The table lists the basal-plane Drude plasma energy, Fermi velocity, product of resistivity and mean free path and density of states near the Fermi level of 7 crystals of space group I4/mmm, all calculated with PBEsol in the unnamed code.

| crystal | basal-plane Drude plasma energy (eV) | mean Fermi velocity (×10⁵ m/s) | resistivity × mean free path (×10⁻¹⁶ Ω m²) | DOS within 0.2 eV of the Fermi level (states/eV per atom) |
|---|---|---|---|---|
| LuC2 | 7.1 | 10.27 | 9.59 | 0.2 |
| W2Mo | 7.9 | 7.43 | 7.45 | 0.5 |
| TaGe3 | 6.2 | 5.54 | 7.34 | 0.7 |
| NbPt2 | 4.6 | 4.66 | 13.07 | 0.5 |
| NbNi3 | 4.5 | 4.03 | 13.22 | 0.4 |
| NbAu2 | 4.0 | 3.43 | 12.88 | 0.7 |
| LiTi2 | 3.5 | 3.04 | 14.49 | 0.8 |

Crystals with a higher density of states near the Fermi level mostly have a lower Fermi velocity. Compare TaGe3 and NbNi3: the density of states near the Fermi level is 0.7 states/eV per atom for TaGe3 and 0.4 states/eV per atom for NbNi3, while the Fermi velocity is 5.54 ×10⁵ m/s and 4.03 ×10⁵ m/s. Against the tendency, the Fermi velocity of TaGe3 is higher. At the top of the density of states near the Fermi level range stands LiTi2 with 0.8 states/eV per atom. At the bottom stands LuC2 with 0.2 states/eV per atom.